### Crystals that contain gold: density, formation energy and volume per atom

Below are density, formation energy and volume per atom of 16 crystals that contain gold. None of the values is measured. They were computed in GPAW with PBE. Mean atomic mass is derived from the formula. It is not an output of the calculations.

| crystal | structure | mean atomic mass (u) | density (g/cm³) | formation energy (eV/atom) | volume per atom (Å³) |
|---|---|---|---|---|---|
| Ga3Au3Bi2 | Pmm2 | 152.25 | 10.1 | −0.032 | 25.0 |
| Au2B3 | P6_3/mmc | 85.27 | 11.6 | 0.688 | 12.2 |
| Au5Pt3 | P4mm | 196.26 | 19.0 | 0.034 | 17.2 |
| HfGaAu | P-6m2 | 148.39 | 13.5 | −0.517 | 18.3 |
| Ga3Au | Fm-3m | 101.53 | 9.0 | −0.063 | 18.6 |
| InCuAuSb | P3m1 | 124.27 | 9.6 | −0.116 | 21.4 |
| Na3Au3Sb2 | R-3m | 112.92 | 7.2 | −0.378 | 25.9 |
| AuSn4 | Ccce | 134.36 | 8.5 | −0.074 | 26.1 |
| Au2PbP2 | Cmcm | 132.62 | 10.1 | −0.153 | 21.8 |
| AuPdSn2 | P-3m1 | 135.20 | 10.2 | −0.358 | 22.0 |
| CrAu4 | I4/m | 167.98 | 15.8 | 0.027 | 17.6 |
| AuSb2 | Pa-3 | 146.83 | 9.4 | −0.080 | 26.0 |
| Na2YAuI6 | Fm-3m | 109.33 | 4.2 | −0.986 | 43.4 |
| Ga2Cu9Au | P3m1 | 75.69 | 9.3 | 0.032 | 13.5 |
| LiAuPbN2 | P-4m2 | 87.82 | 9.3 | 0.772 | 15.7 |
| Cu2AgAuSn2 | I4mm | 111.56 | 9.8 | −0.030 | 18.9 |

For volume per atom, Na2YAuI6 leads with 43.4 Å³. Au2B3 comes last with 12.2 Å³. Sorting by volume per atom roughly reverses the order by formation energy. The crystals with a larger volume per atom mostly show a lower formation energy. Ga3Au3Bi2 and HfGaAu form an exception. Ga3Au3Bi2 has a larger volume per atom (25.0 Å³ against 18.3 Å³). Its formation energy is higher all the same (−0.032 eV/atom against −0.517 eV/atom). PBE usually gives volumes slightly larger than measured. Densities therefore come out slightly too low.